This table gives calculated lattice parameter a and Young's modulus for 10 crystals of space group Pm-3m. The calculations used PBEsol and were run in ABINIT.

```
crystal  a (Å)  Young's modulus (GPa)
Ti4C3N    4.27                  500.5
Lu3TiN4   4.58                  396.5
LuTi3N4   4.33                  451.5
Ag4I3Br   5.93                   36.8
Hf4O      4.45                  214.9
Li3AuO    3.90                   89.9
Li4I3Cl   5.75                   40.3
Ba3MgO    5.52                   35.2
Rb3AuO    5.47                   26.1
Na3AuO    4.54                   53.9
```

Where the lattice parameter a is larger, the Young's modulus is usually lower. The tendency does not hold for Lu3TiN4 and Li3AuO. With 4.58 Å, Lu3TiN4 has a larger lattice parameter a than Li3AuO (3.90 Å), while its Young's modulus, 396.5 GPa, is higher than that of Li3AuO (89.9 GPa).

Ag4I3Br and Rb3AuO are another exception. Ag4I3Br has the larger lattice parameter a (5.93 Å against 5.47 Å), yet its Young's modulus is higher than that of Rb3AuO: 36.8 GPa against 26.1 GPa. The range of Young's modulus runs from 26.1 GPa for Rb3AuO up to 500.5 GPa for Ti4C3N. The lattice parameter a of Lu3TiN4 (4.58 Å) is close to that of Na3AuO (4.54 Å). Their Young's modulus, however, differs clearly, at 396.5 GPa against 53.9 GPa.